The table below lists the surface energy, mean nearest-neighbour distance and electron affinity of 15 films with (110) faces. All values were calculated with PBEsol using VASP.

| crystal | crystal structure | film | surface energy (J/m²) | mean nearest-neighbour distance (Å) | electron affinity (eV) |
|---|---|---|---|---|---|
| CsCl(110) | rock salt | 9.8 Å | 0.20 | 3.328 | 1.2 |
| Li2S(110) | antifluorite | 16.0 Å | 0.57 | 2.418 | 2.0 |
| TlBr(110) | rock salt | 4.6 Å | 0.12 | 3.044 | 2.3 |
| Sn2IF3(110) | Cmcm | 12.2 Å | 0.18 | 2.348 | 2.7 |
| YScN2(110) | P4/mmm | 7.0 Å | 1.10 | 2.253 | 3.1 |
| LiAgTe(110) | half-Heusler | 11.5 Å | 0.30 | 2.759 | 3.2 |
| ScN(110) | rock salt | 12.7 Å | 2.89 | 2.136 | 3.2 |
| CdTe(110) | zinc blende | 4.6 Å | 0.23 | 2.742 | 3.4 |
| GaCuS2(110) | I-42d | 7.5 Å | 0.53 | 2.224 | 3.9 |
| CdS(110) | zinc blende | 8.3 Å | 0.42 | 2.472 | 4.3 |
| InAs(110) | zinc blende | 6.4 Å | 0.58 | 2.632 | 4.6 |
| TiO2(110) | C2/m | 10.7 Å | 0.69 | 1.826 | 4.6 |
| AlP(110) | zinc blende | 11.6 Å | 0.99 | 2.344 | 4.6 |
| ZnNiAs2Te2(110) | Pmn2_1 | 8.2 Å | 0.40 | 2.448 | 4.9 |
| InTe(110) | C2/m | 16.6 Å | 0.27 | 2.896 | 5.1 |

There is a tendency in the table for the mean nearest-neighbour distance to be smaller where the surface energy is higher. An exception is LiAgTe(110). Its surface energy (0.30 J/m²) is higher than that of Sn2IF3(110) (0.18 J/m²), while its mean nearest-neighbour distance (2.759 Å) is larger than that of Sn2IF3(110) (2.348 Å). The mean nearest-neighbour distance ranges from 1.826 Å for TiO2(110) to 3.328 Å for CsCl(110).